### Table of maximum atomic spin moment and mean nearest-neighbour distance for films that contain molybdenum

This page collects the calculated maximum atomic spin moment and mean nearest-neighbour distance of 11 films that contain molybdenum, obtained with PBEsol in Quantum ESPRESSO.

```
crystal           crystal structure                     film  max. spin moment of an atom (μB)  mean nearest-neighbour distance (Å)
Fe2CoMo(110)                      –   8 Å, Mo at the surface                             2.486                               2.4291
Fe2MoB4(001)                   Immm                   18.8 Å                             1.584                               1.9321
FeCoMoB4(001)                     –  12 Å, Fe at the surface                             1.516                               1.9316
CrMoSi2(001)                   P2_1                   14.1 Å                             1.397                               2.3917
K2MoCl6(111)                  Fm-3m                   22.5 Å                             1.269                               2.5893
MoO2(111)                         –    8 Å, O at the surface                             1.203                               2.0962
Mo3Se2O4(111)                     –   8 Å, Se at the surface                             1.022                               2.1902
Mo3S2O4(111)                      –    8 Å, S at the surface                             1.006                               2.1609
BaMoS3(10-10)              P6_3/mmc                    5.8 Å                             0.868                               2.5557
Li2VMoO4(010)                  C2/m                    6.9 Å                             0.555                               1.9508
CrMo3C2N2(11-20)              P-3m1                    4.2 Å                             0.424                               2.0101
```

Of all entries, Fe2CoMo(110) has the largest maximum atomic spin moment (2.486 μB) and CrMo3C2N2(11-20) the smallest maximum atomic spin moment (0.424 μB). There is no clear link between maximum atomic spin moment and mean nearest-neighbour distance here. Crystals that contain iron (3 in the table) average 1.862 μB in maximum atomic spin moment, the rest 0.968 μB.